Computed distance to the site's neighbours and change in volume per atom of point defects in crystals that contain tungsten

The table lists distance to the site's neighbours and change in volume per atom for 13 point defects in crystals that contain tungsten. We compute every value with PBEsol, running VASP.

| crystal | crystal structure | defect | mean distance to neighbours (Å) | change in volume (%) |
|---|---|---|---|---|
| Ba2MgWO6 | Fm-3m | Sb-doped, cell of 40 atoms | 2.175 | 3.939 |
| TaNbW2C4 | P3m1 | Bi-doped, cell of 32 atoms | 2.411 | 3.078 |
| WB2 | P6_3/mmc | 4.17% O | 1.686 | 1.417 |
| W3Mo | Cmmm | 4.17% Zr | 2.755 | 0.673 |
| W5Si8Ge2 | I4mm | 10% Nb | 2.660 | 0.645 |
| HfWO4 | Cmmm | Ta-doped, cell of 24 atoms | 2.025 | 0.636 |
| HfWC | P3m1 | B-doped, cell of 27 atoms | 2.223 | 0.520 |
| NiWO4 | P2/c | Cu-doped, cell of 24 atoms | 2.058 | 0.331 |
| ReWO6 | P4/mmm | 4.17% Cl | 2.376 | 0.183 |
| TaVWN3 | P-6 | 16.7% Nb | 2.135 | -0.024 |
| NbCuWMo | F-43m | Co-doped, cell of 32 atoms | 2.665 | -0.270 |
| WSi2 | P6_222 | 16.7% N | 2.568 | -2.302 |
| ZnWO4 | P2/c | Al-doped, cell of 24 atoms | 1.947 | -2.490 |

If we scan the distance to the site's neighbours column, W3Mo with 4.17% Zr comes out on top and WB2 with 4.17% O ends up at the bottom. Change in volume per atom goes up and down with no clear relation to distance to the site's neighbours in these crystals.